Sheets that contain selenium: calculated mean nearest-neighbour distance and minimum direct gap

In the following table you will find 17 sheets that contain selenium together with their mean nearest-neighbour distance and minimum direct gap. All of these numbers were calculated with r2SCAN+rVV10 in the unnamed code.

```
crystal                form  mean nearest-neighbour distance (Å)  minimum direct gap (eV)
GeBi2Te3Se     single layer                                2.960                     1.07
Ge2Sb4Te7Se    single layer                                2.933                     0.61
GeBi2Te2Se2    single layer                                2.902                     0.81
BiSbSe3        single layer                                2.855                     1.27
Bi2Sb2Te2SeS3  single layer                                2.771                     0.85
Ga2Bi2Te2SeS3  single layer                                2.613                     0.54
GaIn5Se6       single layer                                2.591                     2.11
Hf3SnSe2S6     single layer                                2.567                     0.31
MoSe2              3 layers                                2.527                     1.52
WMoSe4         single layer                                2.526                     1.61
GaIn3Se3S      single layer                                2.521                     2.19
GaInSe2            4 layers                                2.514                     1.90
Th2SeS5            2 layers                                2.509                     2.24
Ge2SnSe3S3     single layer                                2.493                     1.19
Ga3SeS2        single layer                                2.352                     2.84
Pt4SeS3O4      single layer                                2.205                     1.37
PbSeO3         single layer                                1.819                     4.46
```

On the whole, the mean nearest-neighbour distance is smaller where the minimum direct gap is larger, though not in every case. Compare GaIn5Se6 with Ge2SnSe3S3. Although GaIn5Se6 has the larger minimum direct gap, 2.11 eV against 1.19 eV, its mean nearest-neighbour distance of 2.591 Å is larger than that of Ge2SnSe3S3, 2.493 Å. If I take the 5 crystals that contain tellurium, their minimum direct gaps average 0.78 eV. For the rest of the table the average is 1.92 eV. The largest minimum direct gap in the table belongs to PbSeO3, at 4.46 eV, and the smallest to Hf3SnSe2S6, at 0.31 eV.